# Calculated formation energy, volume per atom and density of crystals of three elements

The table below lists the formation energy, volume per atom and density of 12 crystals of three elements, as I calculated them with PET-MAD-S 1.6 in UPET 0.3.1. The column with the mean atomic mass is taken from the formula, not from the calculations.

| crystal | structure | formation energy (eV/atom) | mean atomic mass (u) | volume per atom (Å³) | density (g/cm³) |
|---|---|---|---|---|---|
| Ge3Se2S | P-3m1 | -0.15 | 67.98 | 21.58 | 5.2 |
| CdPbTe2 | Pmn2_1 | -0.45 | 143.70 | 32.70 | 7.3 |
| Ta5VC6 | P-3m1 | -0.70 | 85.65 | 10.74 | 13.2 |
| In2SbP | Cm | -0.27 | 95.59 | 29.95 | 5.3 |
| La2CdSe4 | I-42d | -1.82 | 100.87 | 26.62 | 6.3 |
| Ca3SeS2 | P-6m2 | -2.35 | 43.89 | 24.35 | 3.0 |
| ZrTi3N4 | Pm-3m | -1.92 | 36.36 | 10.31 | 5.9 |
| Ca3MgF8 | Pm-3m | -4.09 | 24.71 | 12.58 | 3.3 |
| Zr3Ta3Sn2 | Pmm2 | -0.21 | 131.74 | 20.28 | 10.8 |
| Nb2MoN3 | P-6m2 | -1.03 | 53.96 | 10.61 | 8.4 |
| Zr5HfN6 | P-6m2 | -1.97 | 59.89 | 11.94 | 8.3 |
| GeBiTe2 | P2/m | -0.02 | 134.20 | 30.75 | 7.2 |

The mean atomic mass tends to grow with the formation energy, with some exceptions. The tendency does not hold for Ge3Se2S and CdPbTe2. The formation energy of Ge3Se2S is higher (-0.15 eV/atom against -0.45 eV/atom), but its mean atomic mass (67.98 u) is lower than that of CdPbTe2 (143.70 u). No crystal here has a formation energy above that of GeBiTe2 (-0.02 eV/atom) or below that of Ca3MgF8 (-4.09 eV/atom).